## Calculated density, formation energy and mean nearest-neighbour distance of crystals of space group Cm

For 11 crystals of space group Cm, the density, formation energy and mean nearest-neighbour distance were calculated with PBE using CP2K, and the results are collected in the following table. Derived from the formula alone, the mean atomic mass is not a calculated result.

```
crystal     density (g/cm³)  formation energy (eV/atom)  mean nearest-neighbour distance (Å)  mean atomic mass (u)
AlGa5P3N3               4.5                     -0.3995                               2.0759                 42.55
Y3Ga2InN6               6.4                     -0.7989                               2.2125                 50.42
TaIn2SbO8               6.8                     -1.6963                               2.0201                 55.03
Si2Ge2SnC               4.7                      0.3413                               2.1571                 55.36
Ta2NbCN2               11.7                     -0.9285                               2.0905                 82.47
TaNb2AsP2               8.4                     -0.8831                               2.5546                 83.94
AlGa5Sb5P               4.9                     -0.1981                               2.5975                 84.61
Ga3In3Sb5N              5.5                     -0.0346                               2.5136                 98.04
Ge2SnTe2Se              5.7                     -0.1984                               2.8290                 99.69
Pb6Te2Se3S              7.3                     -0.4884                               2.9760                147.28
Hg4Te3Se                7.4                     -0.1608                               2.8093                158.02
```

In most cases, a crystal with a higher mean atomic mass also has a larger mean nearest-neighbour distance. An exception to the tendency is found in Ta2NbCN2 and Y3Ga2InN6, where the mean atomic mass is higher for Ta2NbCN2 (82.47 u versus 50.42 u) while the mean nearest-neighbour distance of Ta2NbCN2 is smaller (2.0905 Å versus 2.2125 Å). Ta2NbCN2 and TaNb2AsP2 have nearly the same mean atomic mass, 82.47 u and 83.94 u, but clearly different mean nearest-neighbour distance, 2.0905 Å and 2.5546 Å.